Listed here are 9 crystals that contain oxygen together with their densities of states near the Fermi level, which were obtained from rSCAN calculations in GPAW 26.7.0. All crystal structures were relaxed beforehand with PBEsol. As for the mean atomic mass, it is fixed by the formula and does not depend on the calculations.

| crystal | DOS within 0.2 eV of the Fermi level (states/eV per atom) | mean atomic mass (u) |
|---|---|---|
| In2TeO2 (I4/mmm) | 0.179 | 77.8 |
| TiFe2BiO6 (R3) | 0.691 | 46.5 |
| Fe2BiAsO6 (R3) | 0.304 | 49.2 |
| LaCuO3 (cubic perovskite) | 0.215 | 50.1 |
| YCuO3 (cubic perovskite) | 0.196 | 40.1 |
| TiRu2BiO6 (R3) | 0.714 | 55.5 |
| SrLa2FeO6 (R-3) | 0.426 | 51.7 |
| CuO (P4_2/mmc) | 0.534 | 39.8 |
| Fe2BiSbO6 (R3) | 0.352 | 53.8 |

Of all entries, In2TeO2 has the lowest density of states near the Fermi level at 0.179 states/eV per atom, whereas TiRu2BiO6 reaches 0.714 states/eV per atom, the highest density of states near the Fermi level listed. Here the mean atomic mass and the density of states near the Fermi level appear to be largely unrelated. Despite nearly equal mean atomic mass (40.1 u for YCuO3, 39.8 u for CuO), these two crystals differ clearly in density of states near the Fermi level (0.196 states/eV per atom and 0.534 states/eV per atom). The 4 crystals that contain bismuth have a mean density of states near the Fermi level of 0.515 states/eV per atom, compared with 0.310 states/eV per atom for the rest.